## Crystals that contain carbon: density and density of states near the Fermi level

Using VASP 6.6.1 with rSCAN, we computed the density and density of states near the Fermi level of 8 crystals that contain carbon. The results are listed in the table.

```
crystal           density (g/cm³)  DOS within 0.2 eV of the Fermi level (states/eV per atom)
TaC (rock salt)             14.43                                                       0.30
HfC (rock salt)             12.77                                                       0.12
NbC (rock salt)              7.65                                                       0.36
Nb4VC2N3 (P-6m2)             7.50                                                       0.49
V2GeC (P6_3/mmc)             6.60                                                       0.61
Si2GeSnC2 (Cm)               4.94                                                       0.06
MoSi3C4 (P3m1)               4.34                                                       0.16
Sc3AlC (Pm-3m)               3.16                                                       0.13
```

TaC came out with the highest density, 14.43 g/cm³, and Sc3AlC with the lowest density, 3.16 g/cm³. Sorting the crystals by density of states near the Fermi level did not bring them into any recognisable order of density.